**Crystals of space group P4/mmm, calculated c-axis product of resistivity and mean free path and lattice parameter a**

Below are c-axis product of resistivity and mean free path and lattice parameter a of 6 crystals of space group P4/mmm. All values come from r2SCAN+rVV10 calculations in the unnamed code.

| crystal | c-axis product of resistivity and mean free path (×10⁻¹⁶ Ω m²) | a (Å) |
|---|---|---|
| AlRh2Mo | 15.398 | 2.82 |
| AlRh2W | 14.888 | 2.81 |
| CuW | 10.399 | 2.68 |
| IrW | 10.107 | 2.75 |
| CoW | 9.390 | 2.64 |
| RhW | 8.639 | 2.73 |

In most cases, the c-axis product of resistivity and mean free path increases as the lattice parameter a does. IrW departs from this. Its lattice parameter a is larger than that of CuW (2.75 Å against 2.68 Å), yet its c-axis product of resistivity and mean free path is smaller (10.107 ×10⁻¹⁶ Ω m² against 10.399 ×10⁻¹⁶ Ω m²). Averaged over the 3 crystals that contain rhodium, the c-axis product of resistivity and mean free path is 12.975 ×10⁻¹⁶ Ω m². For the rest it is 9.965 ×10⁻¹⁶ Ω m². The c-axis product of resistivity and mean free path ranges from 8.639 ×10⁻¹⁶ Ω m² for RhW to 15.398 ×10⁻¹⁶ Ω m² for AlRh2Mo.